# Calculated maximum shift of a host atom and defect formation energy of point defects in crystals that contain lithium

Calculations with PET-OMAD-S in UPET 0.3.1 give the maximum shift of a host atom and defect formation energy for the 17 point defects in crystals that contain lithium in the table below.

```
crystal     crystal structure                                                                       defect  max. shift of a host atom (Å)  defect formation energy (eV)
LiZn                CsCl type                                                 Zn vacancy, cell of 31 atoms                           0.17                           0.6
LiAuAsCl                 Pmmn                                                 As vacancy, cell of 31 atoms                           0.91                           0.9
Li3TlTe3                Pm-3m                                                 Tl vacancy, cell of 27 atoms                           0.04                           1.4
Li2LaAl               Heusler                                                 La vacancy, cell of 31 atoms                           0.52                           0.1
LiPd7                   Fm-3m                                 Pd vacancy (next to 12 Pd), cell of 31 atoms                           0.05                           1.8
Li3Pb                   Fm-3m                                             H interstitial, cell of 33 atoms                           0.11                           0.2
Li15Si4                 I-43d                                  Li vacancy (13-fold site), cell of 37 atoms                           0.41                           1.2
RbCaLi2Se4               I4mm                                            Rb interstitial, cell of 33 atoms                           0.27                           0.2
Li4GaAu2As                R3m                                                 Ga vacancy, cell of 31 atoms                           0.34                           1.5
LiLu4AlSe8              F-43m                                            Cu interstitial, cell of 29 atoms                           0.20                           0.5
Li                        bcc                                            Li interstitial, cell of 55 atoms                           1.21                           0.6
Li2InAg                 F-43m                                          Li-on-In antisite, cell of 32 atoms                           0.05                           0.8
Li3Ga2                   R-3m                  Ga-on-Li antisite (next to 7 Ga and 7 Li), cell of 35 atoms                           0.13                           0.1
Li2In2Ag                  R3m                                          Li-on-Ag antisite, cell of 35 atoms                           0.15                          −0.3
LiMgPt4                   P-6            Mg-on-Pt antisite (next to 2 Li, 2 Mg and 8 Pt), cell of 36 atoms                           0.09                          −0.6
LiAu2               CdI2 type  Li interstitial, +1.2% biaxial strain in the (0001) plane, cell of 28 atoms                           0.24                           0.9
LiAsSe2                  C2/m                                   Se vacancy (6-fold site), cell of 31 atoms                           0.45                           1.2
```

If we sort the crystals by defect formation energy, their maximum shift of a host atom follows no clear pattern. Of all the crystals in the table, the Li interstitial in Li has the largest maximum shift of a host atom, 1.21 Å, and the Tl vacancy in Li3TlTe3 the smallest, 0.04 Å. The 3 crystals that contain arsenic have a mean maximum shift of a host atom of 0.57 Å, the others one of 0.26 Å. We consider neutral defects only, with energies for atoms exchanged with the pure elements.